This table lists the electron affinity, ionisation energy and net spin moment per atom of 7 single layers. All values were calculated with rSCAN in GPAW. The crystal structures were relaxed beforehand with a different method, PBEsol.

| crystal | electron affinity (eV) | ionisation energy (eV) | net moment per atom (μB) |
|---|---|---|---|
| ScFeCl6 | 6.39 | 8.0 | 0.625 |
| MnPS3 | 5.10 | 5.4 | 0.995 |
| CrPS4 | 4.88 | 6.1 | 0.500 |
| NiBr2 | 4.76 | 6.5 | 0.667 |
| CrGeTe3 | 4.61 | 5.1 | 0.600 |
| MnCdBr2Cl2 | 3.87 | 6.7 | 0.833 |
| MnCdCl4 | 3.82 | 6.8 | 0.833 |

In this table the electron affinity and the net spin moment per atom show no clear relation. The net spin moment per atom ranges from 0.500 μB for CrPS4 to 0.995 μB for MnPS3.